Computed mean nearest-neighbour distance, density and density of states near the Fermi level of crystals of space group P3m1

The table lists mean nearest-neighbour distance, density and density of states near the Fermi level for 9 crystals of space group P3m1, calculated at the PBEsol level with VASP 6.6.1.

```
crystal        mean nearest-neighbour distance (Å)  density (g/cm³)  DOS within 0.2 eV of the Fermi level (states/eV per atom)
CoPd2W2Si4                                    2.39              9.3                                                       0.60
AlGa3PN3                                      1.98              4.9                                                       0.06
B3SbAsN                                       1.87              5.3                                                       0.14
Ga4SbN3                                       2.04              6.1                                                       0.15
TiSnSe                                        2.63              6.7                                                       0.59
Be3HgTe2S2                                    2.29              5.4                                                       0.22
Al6Pt3Ir                                      2.51              9.9                                                       0.25
Ti4Ge2SnC3                                    2.11              5.0                                                       0.54
InCu2Pd2SnBi2                                 2.67             10.2                                                       0.35
```

Crystals with a larger mean nearest-neighbour distance mostly have a higher density as well, though not without exception. The tendency does not hold for AlGa3PN3 and B3SbAsN. With a larger mean nearest-neighbour distance (1.98 Å against 1.87 Å), AlGa3PN3 still has a lower density (4.9 g/cm³ against 5.3 g/cm³).